Tabulated band gaps for crystals that contain oxygen

Here we turn to 12 crystals that contain oxygen. Their band gaps, as listed in the table, come from calculations with PBE performed in VASP 6.6.1. Before these calculations, all structures were relaxed with r2SCAN. The mean atomic mass is not a calculated result. It follows directly from the chemical formula.

| crystal | mean atomic mass (u) | band gap (eV) |
|---|---|---|
| KClO3 (R3m) | 24.5 | 5.1 |
| Si3GeSeN4O (P1) | 30.8 | 3.7 |
| Sc2O3 (P-3m1) | 27.6 | 3.4 |
| Ba3Hf2TiO9 (P-3m1) | 64.1 | 2.6 |
| LuVO4 (I4_1/a) | 48.3 | 2.5 |
| ZrHfTiGeO8 (I-4) | 43.2 | 2.2 |
| CaZn2O3 (I4/mmm) | 36.5 | 1.1 |
| Au2O3 (Fdd2) | 88.4 | 0.9 |
| In2Sn3O6 (I4/mmm) | 62.0 | 0.3 |
| CsO2 (I4/mmm) | 55.0 | 0.0 |
| AuO2 (I4_1/amd) | 76.3 | 0.0 |
| CdCuSnO3 (Pmm2) | 57.1 | 0.0 |

Broadly speaking, band gap and mean atomic mass move in opposite directions: the crystals whose band gap is larger mostly show a lower mean atomic mass. A comparison of Ba3Hf2TiO9 with CaZn2O3 runs the other way. With 2.6 eV against 1.1 eV, the band gap of Ba3Hf2TiO9 is larger, while its mean atomic mass, 64.1 u against 36.5 u, is higher.